Computed minimum direct gap and volume per atom, crystals that contain fluorine

GPAW was used with MS2 to calculate the minimum direct gap and volume per atom of the 18 crystals that contain fluorine tabulated below.

| crystal | structure | minimum direct gap (eV) | volume per atom (Å³) |
|---|---|---|---|
| CuBiNF | P3m1 | 0.8 | 16.521 |
| HgF2 | fluorite | 1.2 | 14.295 |
| InHF2 | P4/mmm | 2.9 | 16.344 |
| SnF2 | fluorite | 3.3 | 16.203 |
| CdF2 | fluorite | 3.8 | 13.024 |
| ScHF2 | P4/mmm | 3.8 | 15.835 |
| GeF2 | fluorite | 4.2 | 13.360 |
| YHF2 | P4/mmm | 4.8 | 20.031 |
| RbF | P6_3/mmc | 5.3 | 27.827 |
| NaCaF3 | cubic perovskite | 5.5 | 17.133 |
| Na3Cl2F | I4/mmm | 5.6 | 19.220 |
| KZnF3 | cubic perovskite | 5.9 | 13.434 |
| KF | rock salt | 6.6 | 18.810 |
| KCaF3 | cubic perovskite | 6.8 | 17.462 |
| BaLiF3 | cubic perovskite | 7.0 | 12.665 |
| SrF2 | fluorite | 7.4 | 16.335 |
| CsCaF3 | cubic perovskite | 7.6 | 18.660 |
| CaF2 | fluorite | 7.9 | 13.556 |

Across the set, volume per atom ranges from 12.665 Å³ for BaLiF3 to 27.827 Å³ for RbF. There is no discernible trend connecting volume per atom with minimum direct gap in this set.